**Band gap and ionisation energy of films with (010) faces**

For 7 films with (010) faces I give here the band gap and ionisation energy. The values come from my own calculations with optB88-vdW, run in CP2K. The structures used here had been relaxed beforehand with r2SCAN, not with the method of the calculations themselves.

| crystal | crystal structure | film | band gap (eV) | ionisation energy (eV) |
|---|---|---|---|---|
| Zn3SeS2(010) | Imm2 | 11.6 Å | 1.91 | 6.0 |
| Ga4InP5(010) | Cm | 3.9 Å | 1.89 | 5.8 |
| Ge2SiN4(010) | P2_1/m | 6.0 Å | 1.42 | 6.4 |
| Al4GaAs5(010) | Cm | 8.0 Å | 1.28 | 5.5 |
| YScInN3(010) | Imm2 | 9.4 Å | 1.27 | 4.2 |
| AlGa3As2P2(010) | Cm | 9.8 Å | 0.98 | 5.4 |
| Sr3P4(010) | Fdd2 | 12.9 Å | 0.96 | 3.5 |

I find the largest band gap for Zn3SeS2(010) and the smallest for Sr3P4(010), at 1.91 eV and 0.96 eV respectively. On the whole, the ionisation energy is higher where the band gap is larger. Zn3SeS2(010) has a larger band gap than Ge2SiN4(010) (1.91 eV against 1.42 eV), yet its ionisation energy is lower: 6.0 eV against 6.4 eV. Al4GaAs5(010) and YScInN3(010) have nearly the same band gap, 1.28 eV and 1.27 eV, but clearly different ionisation energies: 5.5 eV and 4.2 eV.